Crystals of space group Amm2 that contain oxygen: minimum optical phonon frequency, mean nearest-neighbour distance and maximum zone-centre phonon frequency without LO shift

The table below gives the minimum optical phonon frequency, mean nearest-neighbour distance and maximum zone-centre phonon frequency without LO shift of 14 crystals of space group Amm2 that contain oxygen, calculated with PET-OMat-S in UPET.

```
crystal	min. optical phonon at Γ (cm⁻¹)	mean nearest-neighbour distance (Å)	max. phonon at Γ, no LO shift (cm⁻¹)
Ta3SbO10	18.55	1.89	983
IrWO5	88.15	1.92	923
MgV2SiO8	-177.32	1.73	908
GeSiO3	-59.78	1.76	902
HfCo2WO8	69.71	1.84	892
ZrCo2WO8	75.52	1.85	891
MgV2GeO8	-165.02	1.79	878
MgV2SnO8	-202.38	1.87	826
KHf2AsO6	-146.31	2.06	774
GeSnO3	-218.75	1.99	662
ZrHf2MoO8	88.60	2.09	651
HfGeO3	-217.39	1.96	608
BaTiO3	39.96	2.07	557
PbZrO3	-66.09	2.11	534
```

Crystals with a higher maximum zone-centre phonon frequency without LO shift tend, on the whole, to have a smaller mean nearest-neighbour distance. One departure from the trend involves IrWO5 and MgV2GeO8. The maximum zone-centre phonon frequency without LO shift is 923 cm⁻¹ for IrWO5 and 878 cm⁻¹ for MgV2GeO8, whereas the mean nearest-neighbour distance is 1.92 Å and 1.79 Å respectively, so the mean nearest-neighbour distance of IrWO5 is larger despite its higher maximum zone-centre phonon frequency without LO shift. Among the crystals that contain tungsten, 3 in all, the mean maximum zone-centre phonon frequency without LO shift comes to 902 cm⁻¹, whereas the other entries give a mean of 753 cm⁻¹. Of the crystals listed, Ta3SbO10 has the highest maximum zone-centre phonon frequency without LO shift, at 983 cm⁻¹, and PbZrO3 the lowest maximum zone-centre phonon frequency without LO shift, at 534 cm⁻¹.

The phonon frequencies are tabulated with imaginary modes given a negative sign. A structure with one or more of these is not stable in this form.